Worked example: maximum shift of a host atom and outward shift of the neighbours of point defects in crystals that contain gold

For this exercise, 7 point defects in crystals that contain gold were calculated with r2SCAN+D3(BJ) in the unnamed code, and the table gives their maximum shift of a host atom and outward shift of the neighbours.

```
crystal     crystal structure                                                                                defect  max. shift of a host atom (Å)  mean outward shift of neighbours (Å)
Mg4Ag3Au                Im-3m                                                   Mg-on-Au antisite, cell of 64 atoms                          0.102                                  0.10
Sc2Au2GeSn              P-4m2                                            Sc vacancy (site 1 of 2), cell of 23 atoms                          0.105                                 -0.01
BaCaAu2Sb2              P-3m1                                                          Au vacancy, cell of 23 atoms                          0.150                                 -0.12
K2AuBr4                P4/mmm                                                          Br vacancy, cell of 27 atoms                          0.366                                 -0.13
SrAuSi3                  I4mm  Si vacancy (5-fold site), +0.75% biaxial strain in the (001) plane, cell of 24 atoms                          0.403                                 -0.26
Cd8Au5                  I-43m                                           Cd vacancy (11-fold site), cell of 25 atoms                          0.792                                 -0.17
AuSe                     C2/m                                            Se vacancy (site 1 of 2), cell of 23 atoms                          0.875                                 -0.26
```

In this set, no crystal has a maximum shift of a host atom above that of the Se vacancy in AuSe (0.875 Å), and none has one below that of the Mg-on-Au antisite in Mg4Ag3Au (0.102 Å). On the whole, the maximum shift of a host atom decreases as the outward shift of the neighbours increases. Not every pair follows this. Although the Cd vacancy in Cd8Au5 has a larger outward shift of the neighbours than the Si vacancy in SrAuSi3 (-0.17 Å against -0.26 Å), its maximum shift of a host atom is larger (0.792 Å against 0.403 Å).